## Crystals of space group P3m1 and their calculated formation energy and minimum direct gap

Calculations with r2SCAN+D3(BJ) in GPAW supply the formation energy and minimum direct gap of 10 crystals of space group P3m1, and these values make up the table below. The column of mean atomic masses is derived from the formulas and not from the calculations.

```
crystal     formation energy (eV/atom)  minimum direct gap (eV)  mean atomic mass (u)
HfSnSeS3                         −1.20                      1.6                 78.73
Ga3InS4                          −0.80                      1.8                 56.53
W2Mo2Se7S                        −0.74                      1.2                 95.37
Al3AsP2                          −0.68                      2.9                 36.30
W4Se7S                           −0.67                      1.1                110.02
Al8Te4Se3S                       −0.61                      1.7                 62.20
Sn3Se4S2                         −0.49                      1.3                 81.79
Ga3AsP2                          −0.48                      1.8                 57.67
Ga4Te3Se                         −0.47                      0.8                 92.58
In3AsP2                          −0.37                      0.7                 80.22
```

On the whole, crystals with a higher mean atomic mass have a smaller minimum direct gap. Consider, as a counterexample, W2Mo2Se7S and In3AsP2. The mean atomic mass is 95.37 u for W2Mo2Se7S and 80.22 u for In3AsP2, whereas the minimum direct gap is 1.2 eV and 0.7 eV, so the minimum direct gap of W2Mo2Se7S is larger despite its higher mean atomic mass. For HfSnSeS3 and In3AsP2, the mean atomic masses are nearly equal (78.73 u, 80.22 u), whereas the minimum direct gaps, 1.6 eV and 0.7 eV, differ markedly.